## Debye temperature and mean nearest-neighbour distance for a set of crystals with the rock-salt structure

The table covers 9 crystals with the rock-salt structure. Each row gives Debye temperature and mean nearest-neighbour distance as calculated with GFN1-xTB, using tblite.

```
crystal  elastic Debye temperature (K)  mean nearest-neighbour distance (Å)
TiC                             816.18                                 2.14
VC                              707.00                                 2.06
TiN                             676.80                                 2.09
BeSe                            559.58                                 2.47
BAs                             535.76                                 2.26
SiGe                            385.55                                 2.64
InP                             353.46                                 2.72
AgCl                            154.88                                 2.79
AgBr                            152.25                                 2.93
```

- I see a tendency for the Debye temperature to be lower in crystals whose mean nearest-neighbour distance is larger.
- Compare TiC with VC. The mean nearest-neighbour distance is 2.14 Å for TiC and 2.06 Å for VC. The Debye temperature is 816.18 K and 707.00 K. So TiC has the larger mean nearest-neighbour distance and yet the higher Debye temperature.
- The mean nearest-neighbour distance is largest for AgBr, at 2.93 Å, and smallest for VC, at 2.06 Å.